Here we look at 8 point defects in crystals that contain calcium. For each one, the table gives the substitution energy and maximum atomic spin moment as calculated with r2SCAN using the unnamed code.

| crystal | crystal structure | defect | substitution energy (eV) | max. spin moment of an atom (μB) |
|---|---|---|---|---|
| Ca2SnO4 | Pbam | As-doped, cell of 28 atoms | 6.6 | 0.484 |
| CaMoO4 | I4_1/a | Na-doped, cell of 48 atoms | 5.9 | 0.056 |
| CaF2 | fluorite | O-doped, cell of 48 atoms | 5.0 | 0.842 |
| CaGa2O4 | spinel | Na-doped, cell of 28 atoms | 4.8 | 0.210 |
| CaV2O5 | Pmmn | Fe-doped, cell of 32 atoms | 3.4 | 3.736 |
| CaNi4O8 | R-3m | N-doped, cell of 26 atoms | 3.2 | 1.633 |
| CaTiO3 | Pnma | V-doped, cell of 40 atoms | 2.3 | 0.797 |
| CaYMg4 | F-43m | Mn-doped, cell of 24 atoms | 0.4 | 4.380 |

Next, compare substitution energy and maximum atomic spin moment. In this table, a higher substitution energy usually goes along with a smaller maximum atomic spin moment. Not every pair follows it. Compare Fe-doped CaV2O5 and V-doped CaTiO3: the substitution energy of Fe-doped CaV2O5 is 3.4 eV, that of V-doped CaTiO3 is 2.3 eV, but for the maximum atomic spin moment we find 3.736 μB for Fe-doped CaV2O5 and 0.797 μB for V-doped CaTiO3, so the maximum atomic spin moment of Fe-doped CaV2O5 is larger. Among these crystals, As-doped Ca2SnO4 has the highest substitution energy (6.6 eV). The lowest value, 0.4 eV, is found for Mn-doped CaYMg4. The defects are neutral, and their energies are for atoms exchanged with the pure elements.